**Work function and density of states near the Fermi level calculated for films that contain nitrogen**

Calculated values of the work function and density of states near the Fermi level are reported for 13 films that contain nitrogen. SIESTA was used throughout, with PBE as the method. The structures used here were obtained from a preceding relaxation with LDA.

```json
[
  {"crystal": "HfNbN2(11-20)", "crystal structure": "P-3m1", "film": "6.0 Å", "work function (eV)": 3.487, "DOS within 0.2 eV of the Fermi level (states/eV per atom)": 0.63},
  {"crystal": "WN(11-20)", "crystal structure": "WC type", "film": "7.1 Å", "work function (eV)": 4.172, "DOS within 0.2 eV of the Fermi level (states/eV per atom)": 0.58},
  {"crystal": "ZrHf3N4(100)", "crystal structure": "Imm2", "film": "7.8 Å", "work function (eV)": 3.345, "DOS within 0.2 eV of the Fermi level (states/eV per atom)": 0.56},
  {"crystal": "NbN(11-20)", "crystal structure": "–", "film": "9 Å, Nb at the surface", "work function (eV)": 3.634, "DOS within 0.2 eV of the Fermi level (states/eV per atom)": 0.55},
  {"crystal": "TaNb2N3(11-20)", "crystal structure": "–", "film": "9 Å, Ta at the surface", "work function (eV)": 4.052, "DOS within 0.2 eV of the Fermi level (states/eV per atom)": 0.55},
  {"crystal": "HfTiTaN3(11-20)", "crystal structure": "P3m1", "film": "6.1 Å", "work function (eV)": 2.926, "DOS within 0.2 eV of the Fermi level (states/eV per atom)": 0.53},
  {"crystal": "WMoN2(11-20)", "crystal structure": "P6_3/mmc", "film": "5.6 Å", "work function (eV)": 3.927, "DOS within 0.2 eV of the Fermi level (states/eV per atom)": 0.52},
  {"crystal": "ZrHfN2(11-20)", "crystal structure": "P-6m2", "film": "9.4 Å", "work function (eV)": 3.174, "DOS within 0.2 eV of the Fermi level (states/eV per atom)": 0.49},
  {"crystal": "ZrTiN2(10-10)", "crystal structure": "R-3m", "film": "4.5 Å", "work function (eV)": 3.455, "DOS within 0.2 eV of the Fermi level (states/eV per atom)": 0.47},
  {"crystal": "TiMoN2(10-10)", "crystal structure": "P-3m1", "film": "9.7 Å", "work function (eV)": 3.845, "DOS within 0.2 eV of the Fermi level (states/eV per atom)": 0.44},
  {"crystal": "Sc2VN3(10-10)", "crystal structure": "P-3m1", "film": "7.9 Å", "work function (eV)": 2.547, "DOS within 0.2 eV of the Fermi level (states/eV per atom)": 0.42},
  {"crystal": "HfTi5N6(100)", "crystal structure": "C2/m", "film": "13.5 Å", "work function (eV)": 2.849, "DOS within 0.2 eV of the Fermi level (states/eV per atom)": 0.39},
  {"crystal": "Nb2GaN3(11-20)", "crystal structure": "–", "film": "9 Å, Ga at the surface", "work function (eV)": 4.515, "DOS within 0.2 eV of the Fermi level (states/eV per atom)": 0.26}
]
```

The density of states near the Fermi level does not vary in any systematic way with the work function for these crystals. The highest density of states near the Fermi level in the table is found for HfNbN2(11-20) (0.63 states/eV per atom), and the lowest for Nb2GaN3(11-20) (0.26 states/eV per atom). For HfNbN2(11-20) and ZrTiN2(10-10), the work function is practically identical, at 3.487 eV and 3.455 eV, whereas the density of states near the Fermi level differs markedly, at 0.63 states/eV per atom and 0.47 states/eV per atom.